This table holds calculated Poisson's ratio, bulk modulus, minimum optical phonon frequency and Young's modulus for 11 crystals of two elements. The method is PBEsol, and the program is VASP 6.6.1.

```
crystal  structure  Poisson's ratio  bulk modulus (GPa)  min. optical phonon at Γ (cm⁻¹)  Young's modulus (GPa)
Ca3Al        Fm-3m            0.262               28.10                              126                  40.22
VAu2          Immm            0.370              171.52                              117                 134.20
CoGe         P2_13            0.295              185.16                              144                 228.54
YF3      ReO3 type            0.329               78.12                               93                  80.15
V3Au         Pm-3n            0.340              212.02                               86                 204.06
Co2Mo     P6_3/mmc            0.301              298.65                               72                 356.58
Ir3Si2       P-3m1            0.315              269.31                              140                 298.53
LiAg      I4_1/amd            0.328               53.04                              113                  54.68
AgRu3       P4/mmm            0.298              249.56                              114                 302.13
TaPd        P4/mmm            0.334              230.69                              130                 229.76
K3P       P6_3/mmc            0.302               15.41                               59                  18.30
```

The minimum optical phonon frequency ranges from 59 cm⁻¹ for K3P up to 144 cm⁻¹ for CoGe. Knowing the Young's modulus of a crystal in this table tells us little about its minimum optical phonon frequency.